## Table of formation energy, volume per atom and density for crystals of space group Cm

For 7 crystals of space group Cm, the formation energy, volume per atom and density were calculated with r2SCAN in the unnamed code and collected in the table below.

| crystal | formation energy (eV/atom) | volume per atom (Å³) | density (g/cm³) |
|---|---|---|---|
| GaCdCuS3 | -0.7214 | 20.662 | 4.579 |
| GaAlN2 | -1.1381 | 10.889 | 4.755 |
| Zn3Ga3SbAs2S3 | -0.6193 | 22.272 | 4.803 |
| SiGe3Sn2 | 0.0612 | 26.040 | 5.138 |
| Pb4Se5S3 | -0.1058 | 28.517 | 6.404 |
| Hf2WMoO10 | -2.7373 | 13.521 | 6.990 |
| ZnCdHg4Te6 | -0.3139 | 34.169 | 7.070 |

Where the volume per atom was larger, the formation energy was mostly higher too. ZnCdHg4Te6 and SiGe3Sn2 did not fit this. The volume per atom of ZnCdHg4Te6 was larger (34.169 Å³ against 26.040 Å³), but its formation energy, -0.3139 eV/atom, was lower than the 0.0612 eV/atom of SiGe3Sn2. The highest formation energy in the table belonged to SiGe3Sn2 (0.0612 eV/atom), the lowest to Hf2WMoO10 (-2.7373 eV/atom). Calculations of this kind do not show whether a crystal can be made, and some of the crystals here exist only on paper.